For 7 titanium interstitials, we calculated the defect formation energy and maximum gap near the Fermi level with PBEsol, running the unnamed code. Here is what came out.

| crystal | crystal structure | defect | defect formation energy (eV) | max. gap near the Fermi level (eV) |
|---|---|---|---|---|
| HfTi3O8 | C222 | Ti interstitial, cell of 37 atoms | -0.895 | 2.46 |
| Ti3Ag2P6TeO24 | R3 | Ti interstitial, cell of 37 atoms | 0.202 | 2.12 |
| ZrTiO4 | Pmc2_1 | Ti interstitial, cell of 25 atoms | 0.269 | 2.87 |
| ZrTi3O8 | Pm | Ti interstitial, cell of 25 atoms | 0.432 | 2.75 |
| Cd2SnO4 | Pbam | Ti interstitial, cell of 29 atoms | 0.951 | 0.44 |
| Zr2HfTiO8 | C222 | Ti interstitial, cell of 37 atoms | 0.980 | 2.98 |
| PbTiO3 | P4mm | Ti interstitial, cell of 31 atoms | 1.376 | 1.58 |

The defect formation energy is highest for the Ti interstitial in PbTiO3 and lowest for the Ti interstitial in HfTi3O8, with values of 1.376 eV and -0.895 eV. Knowing the maximum gap near the Fermi level of a crystal in this table tells us little about its defect formation energy.